Density and volume per atom across a set of crystals that contain tungsten

The table gives calculated values of the density and volume per atom for 8 crystals that contain tungsten. The calculations were done in VASP 6.6.1 with PBE. The mean atomic mass in the table is not a result of the calculations. It follows directly from the formula of each crystal.

```
crystal	structure	density (g/cm³)	mean atomic mass (u)	volume per atom (Å³)
TbW	zinc blende	8.8	171	32.35
WH3Cl4	R3	2.7	41	25.13
PtWS3	cubic perovskite	7.9	95	20.05
WTe	P4/mmm	13.9	156	18.57
ScWSe2O2	Cmmm	7.2	70	16.19
W7Si	Im-3m	17.3	164	15.80
Ir3W	P6_3/mmc	21.4	190	14.74
CuW	CsCl type	14.6	124	14.03
```

The volume per atom ranges from 14.03 Å³ for CuW up to 32.35 Å³ for TbW. On the whole, the density tends to be lower where the volume per atom is larger. TbW and ScWSe2O2 go against this tendency. TbW has the larger volume per atom of the two (32.35 Å³ against 16.19 Å³), but its density (8.8 g/cm³) is higher than that of ScWSe2O2 (7.2 g/cm³). For TbW the average atomic mass is 171 u, compared with 70 u for ScWSe2O2. Because density equals the mean atomic mass divided by the volume per atom, this higher mass is why TbW is the denser crystal despite its larger volume per atom.